**Gap between filled and empty levels and substitution energy of iron-doped crystals**

Values for gap between filled and empty levels and substitution energy of 10 iron-doped crystals come from PBE calculations run in Quantum ESPRESSO.

| crystal | crystal structure | defect | gap between filled and empty levels (eV) | substitution energy (eV) |
|---|---|---|---|---|
| SrTiO3 | cubic perovskite | Fe-doped, cell of 40 atoms | 0.00 | 6.13 |
| MnS | R-3m | Fe-doped, cell of 28 atoms | 0.00 | 1.05 |
| Mg2SiGeO6 | R3 | Fe-doped, cell of 40 atoms | 0.30 | 1.51 |
| Al2GaN3 | R3 | Fe-doped, cell of 48 atoms | 1.33 | 1.87 |
| BaTiO3 | R3m | Fe-doped, cell of 35 atoms | 0.00 | 6.46 |
| MgZn3O4 | Amm2 | Fe-doped, cell of 32 atoms | 0.00 | 1.21 |
| LaCrO3 | R-3c | Fe-doped, cell of 30 atoms | 0.61 | 1.81 |
| RuSi | P2_13 | Fe-doped, cell of 64 atoms | 0.20 | 0.46 |
| ZrMnO3 | R3c | Fe-doped, cell of 40 atoms | 0.35 | 1.18 |
| LiMnCoO4 | Imma | Fe-doped, cell of 28 atoms | 0.00 | 1.78 |

I see no consistent link between the gap between filled and empty levels and the substitution energy in these data.

Defect energies here are for neutral defects, with atoms exchanged with the pure elements.